Computed values of distance to the site's neighbours and substitution energy for hydrogen-doped crystals

This table records the distance to the site's neighbours and substitution energy calculated for 11 hydrogen-doped crystals. The unnamed code was used with r2SCAN throughout.

```json
[
  {"crystal": "MgAl2O4", "crystal structure": "Cmcm", "defect": "H-doped, cell of 70 atoms", "mean distance to neighbours (Å)": 2.0059, "substitution energy (eV)": 7.9},
  {"crystal": "CaO", "crystal structure": "rock salt", "defect": "H-doped, cell of 54 atoms", "mean distance to neighbours (Å)": 2.4969, "substitution energy (eV)": 6.7},
  {"crystal": "Ca2SnO4", "crystal structure": "Pbam", "defect": "H-doped, cell of 56 atoms", "mean distance to neighbours (Å)": 2.0115, "substitution energy (eV)": 5.7},
  {"crystal": "MgF2", "crystal structure": "rutile", "defect": "H-doped, cell of 24 atoms", "mean distance to neighbours (Å)": 1.9637, "substitution energy (eV)": 5.4},
  {"crystal": "PbTiO3", "crystal structure": "P4mm", "defect": "H-doped, cell of 30 atoms", "mean distance to neighbours (Å)": 1.9410, "substitution energy (eV)": 4.8},
  {"crystal": "SrTiO3", "crystal structure": "I4/mcm", "defect": "H-doped, cell of 40 atoms", "mean distance to neighbours (Å)": 2.0494, "substitution energy (eV)": 4.3},
  {"crystal": "CaSeO4", "crystal structure": "I4_1/a", "defect": "H-doped, cell of 24 atoms", "mean distance to neighbours (Å)": 2.0732, "substitution energy (eV)": 3.4},
  {"crystal": "RuO2", "crystal structure": "Pa-3", "defect": "H-doped, cell of 24 atoms", "mean distance to neighbours (Å)": 1.9865, "substitution energy (eV)": 3.0},
  {"crystal": "CsOs2O6", "crystal structure": "Fd-3m", "defect": "H-doped, cell of 36 atoms", "mean distance to neighbours (Å)": 1.8807, "substitution energy (eV)": 2.3},
  {"crystal": "Ge", "crystal structure": "P6_3/mmc", "defect": "H-doped, cell of 48 atoms", "mean distance to neighbours (Å)": 2.4569, "substitution energy (eV)": 2.3},
  {"crystal": "WN", "crystal structure": "WC type", "defect": "H-doped, cell of 36 atoms", "mean distance to neighbours (Å)": 2.1814, "substitution energy (eV)": -0.1}
]
```

The highest substitution energy in the table, 7.9 eV, was found for H-doped MgAl2O4. The lowest, -0.1 eV, was found for H-doped WN. In this set of crystals, the substitution energy gave no clear indication of the distance to the site's neighbours. The 8 crystals that contain oxygen had a mean substitution energy of 4.8 eV, the others one of 2.5 eV. Energies of the defects, all neutral, were given for atoms exchanged with the pure elements.